Here are 8 point defects in crystals that contain phosphorus. For each one the table gives the defect formation energy and maximum shift of a host atom. These are calculated values, from PBE runs in VASP.

| crystal | crystal structure | defect | defect formation energy (eV) | max. shift of a host atom (Å) |
|---|---|---|---|---|
| Al3As2P | I-4m2 | As-on-Al antisite (next to 4 As), cell of 30 atoms | 2.279 | 0.14 |
| CaAg2P2 | I4/mmm | P vacancy, cell of 24 atoms | 0.101 | 0.17 |
| GaIn3As3P | Pm | Ga-on-As antisite (site 3 of 3), cell of 32 atoms | 1.777 | 0.22 |
| Al2Ga5As5P2 | R3m | Ga vacancy (site 5 of 5), cell of 41 atoms | 3.928 | 0.27 |
| B2PN | Cm | B vacancy (site 6 of 6), cell of 23 atoms | 2.041 | 0.29 |
| Al7GaAs4P4 | Pmm2 | P vacancy (next to 3 Al and 1 Ga), cell of 31 atoms | 4.029 | 0.29 |
| TaWMo2P4 | Cm | P interstitial, cell of 25 atoms | 4.581 | 0.34 |
| Li3PO4 | Pmn2_1 | P vacancy, cell of 31 atoms | 16.168 | 0.36 |

Crystals with a higher defect formation energy tend to have a larger maximum shift of a host atom as well. The rule is not strict. The As-on-Al antisite in Al3As2P is an exception. Its defect formation energy is higher than that of the Ga-on-As antisite in GaIn3As3P (2.279 eV against 1.777 eV). Yet its maximum shift of a host atom is smaller: 0.14 Å against 0.22 Å. The P vacancy in Li3PO4 has the largest maximum shift of a host atom in the table, at 0.36 Å. The As-on-Al antisite in Al3As2P has the smallest maximum shift of a host atom, at 0.14 Å.